Using VASP with PBEsol, Poisson's ratio, estimated Vickers hardness and Debye temperature were computed for 11 crystals of two elements, and these values make up the table below.

<table>
<tr><th>crystal</th><th>structure</th><th>Poisson's ratio</th><th>estimated Vickers hardness (GPa)</th><th>elastic Debye temperature (K)</th></tr>
<tr><td>Si7Sn</td><td>P-43m</td><td>0.243</td><td>7.85</td><td>491.2</td></tr>
<tr><td>GeC7</td><td>P-43m</td><td>0.137</td><td>48.47</td><td>1421.7</td></tr>
<tr><td>Si7Sn</td><td>Amm2</td><td>0.239</td><td>7.95</td><td>494.1</td></tr>
<tr><td>SiGe2</td><td>I4_1/amd</td><td>0.212</td><td>8.29</td><td>415.8</td></tr>
<tr><td>InN</td><td>zinc blende</td><td>0.327</td><td>7.96</td><td>370.1</td></tr>
<tr><td>Si5C3</td><td>P-43m</td><td>0.218</td><td>17.26</td><td>886.2</td></tr>
<tr><td>Si5Ge</td><td>P3m1</td><td>0.225</td><td>9.12</td><td>551.7</td></tr>
<tr><td>Si3Sn</td><td>Cmcm</td><td>0.243</td><td>7.09</td><td>416.5</td></tr>
<tr><td>AlP</td><td>Pa-3</td><td>0.257</td><td>7.50</td><td>547.2</td></tr>
<tr><td>Si3Ge</td><td>P-3m1</td><td>0.226</td><td>8.87</td><td>518.3</td></tr>
<tr><td>Si11Sn</td><td>P3m1</td><td>0.257</td><td>7.56</td><td>505.6</td></tr>
</table>

At the top of the range stands GeC7, with an estimated Vickers hardness of 48.47 GPa. At the bottom stands Si3Sn, with 7.09 GPa. As a rule, though not without exceptions, a higher estimated Vickers hardness goes with a lower Poisson's ratio in this table. InN runs against this trend. Its estimated Vickers hardness is higher than that of Si3Sn (7.96 GPa against 7.09 GPa), yet its Poisson's ratio is higher (0.327 against 0.243). The 8 crystals that contain silicon have a mean estimated Vickers hardness of 9.25 GPa. The others average 21.31 GPa. Similar estimated Vickers hardness does not guarantee similar Poisson's ratio, as Si7Sn (P-43m) (7.85 GPa, 0.243) and InN (7.96 GPa, 0.327) show.